We report here the maximum gap near the Fermi level and maximum atomic spin moment of 10 point defects in crystals that contain silicon. Each value comes from an LDA calculation run in GPAW. The geometries were taken from an earlier relaxation with PBE.

| crystal | crystal structure | defect | max. gap near the Fermi level (eV) | max. spin moment of an atom (μB) |
|---|---|---|---|---|
| SiO2 | P3_121 | 16.7% B | 5.2 | 0.14 |
| SiGeO4 | Cc | 25% Al | 3.9 | 0.13 |
| Si3N4 | I-43d | Si vacancy, cell of 27 atoms | 3.4 | 0.23 |
| Si2GeO6 | C2 | 2.78% N | 3.0 | 0.30 |
| Si5GeN8 | I-4 | Si vacancy (site 1 of 2), cell of 27 atoms | 3.0 | 0.25 |
| Si3Ge3N8 | R3 | Si vacancy, cell of 27 atoms | 2.0 | 0.26 |
| Ge2SiN4 | I-42d | Si vacancy, cell of 27 atoms | 1.7 | 0.25 |
| HfTiSi2O8 | Cmmm | F interstitial, cell of 25 atoms | 1.4 | 0.23 |
| HfSiC2 | R3m | Y-doped, +2.25% biaxial strain in the (0001) plane, cell of 28 atoms | 1.0 | 0.19 |
| Si | diamond | Si interstitial, cell of 55 atoms | 0.5 | 0.00 |

Comparing the maximum gap near the Fermi level with the maximum atomic spin moment across the table reveals no consistent pattern. Among the entries, 4 contain oxygen. Their mean maximum gap near the Fermi level is 3.4 eV, compared with 1.9 eV for the rest.